## Minimum direct gaps for a set of crystals that contain phosphorus: calculated values

The table below lists the minimum direct gaps of 9 crystals that contain phosphorus, calculated with r2SCAN in VASP 6.6.1. Prior to these calculations, all structures were relaxed with PBEsol. Mean atomic masses are included for reference. They follow from the formula and are not outputs of the calculations.

\begin{tabular}{lrr}
\hline
crystal & mean atomic mass (u) & minimum direct gap (eV) \\
\hline
Mg2P2O7 (C2/m) & 20.23 & 6.5 \\
Rb2AgPO4 (P2\_1/m) & 46.72 & 2.8 \\
Li4PC2N3 (Amm2) & 12.48 & 2.4 \\
Al2InP3 (Cm) & 43.62 & 2.2 \\
Al5As3P2 (I-4m2) & 42.16 & 1.9 \\
K4CuAgP2 (C2/m) & 48.72 & 1.5 \\
RuP2 (Pnnm) & 54.34 & 1.2 \\
Zn3P2 (P4\_2/nmc) & 51.62 & 0.7 \\
Ga12BiSb2As3P6 (P1) & 70.82 & 0.1 \\
\hline
\end{tabular}

There is a general tendency for the mean atomic mass to be lower in crystals with a larger minimum direct gap. Not every pair follows the trend, however. Rb2AgPO4 has a larger minimum direct gap than Al5As3P2, with 2.8 eV compared with 1.9 eV, but its mean atomic mass of 46.72 u is higher than the 42.16 u of Al5As3P2. At the two ends of the range in minimum direct gap are Ga12BiSb2As3P6, with 0.1 eV, and Mg2P2O7, with 6.5 eV.